Band gap and volume per atom for a set of crystals of three elements

The data set covers 8 crystals of three elements. For each of them it gives the band gap and volume per atom, calculated with PBEsol+SOC using VASP.

| crystal | band gap (eV) | volume per atom (Å³) |
|---|---|---|
| ZrHfN2 (P4/mmm) | 0.00 | 11.566 |
| SnPbSe2 (R-3m) | 0.31 | 27.183 |
| AlAgSe2 (P6_3/mmc) | 0.88 | 22.788 |
| Mg5ZnTe6 (P-31m) | 0.00 | 25.360 |
| ScAuSn (half-Heusler) | 0.00 | 21.967 |
| HfMoN2 (P-3m1) | 0.00 | 10.665 |
| MgZnTe2 (P-4m2) | 1.25 | 30.656 |
| ScPdSb (half-Heusler) | 0.23 | 20.777 |

As a tendency, band gap and volume per atom rise together. Entries with a larger band gap generally show a larger volume per atom. Against this tendency, ScPdSb has a larger band gap than Mg5ZnTe6 (0.23 eV against 0.00 eV) but a smaller volume per atom (20.777 Å³ against 25.360 Å³).